Selected crystals that contain beryllium and their calculated isotopically pure lattice thermal conductivity at 300 K and mean nearest-neighbour distance

This table gives calculated values of the isotopically pure lattice thermal conductivity at 300 K and mean nearest-neighbour distance for 6 crystals that contain beryllium. The calculations used PBEsol and were carried out in VASP 6.6.1.

| crystal | structure | lattice thermal conductivity at 300 K, single isotopes (W/(m K)) | mean nearest-neighbour distance (Å) |
|---|---|---|---|
| CaBe2As2 | P-3m1 | 28.73 | 2.435 |
| MgBeSe2 | P-4m2 | 23.61 | 2.340 |
| Be3CdSe4 | P-43m | 15.44 | 2.305 |
| SrBe2N2 | I4/mcm | 14.14 | 1.858 |
| CaBe2N2 | I4/mcm | 13.37 | 1.813 |
| BaBe2N2 | I4/mcm | 11.73 | 1.900 |

- A higher isotopically pure lattice thermal conductivity at 300 K is, for the most part, accompanied by a larger mean nearest-neighbour distance.
- One deviation concerns SrBe2N2 and BaBe2N2. The isotopically pure lattice thermal conductivity at 300 K is higher for SrBe2N2, at 14.14 W/(m K) against 11.73 W/(m K), but the mean nearest-neighbour distance of SrBe2N2, 1.858 Å, is smaller than that of BaBe2N2, 1.900 Å.
- The values of the isotopically pure lattice thermal conductivity at 300 K span the interval between 11.73 W/(m K), found for BaBe2N2, and 28.73 W/(m K), found for CaBe2As2.
- For the crystals CaBe2N2 13.37 W/(m K), SrBe2N2 14.14 W/(m K), BaBe2N2 11.73 W/(m K), related by substitution of one element down a group of the periodic table, the isotopically pure lattice thermal conductivity at 300 K follows no monotonic course.
- On average, the isotopically pure lattice thermal conductivity at 300 K is 13.08 W/(m K) for the 3 crystals that contain nitrogen and 22.59 W/(m K) for the others.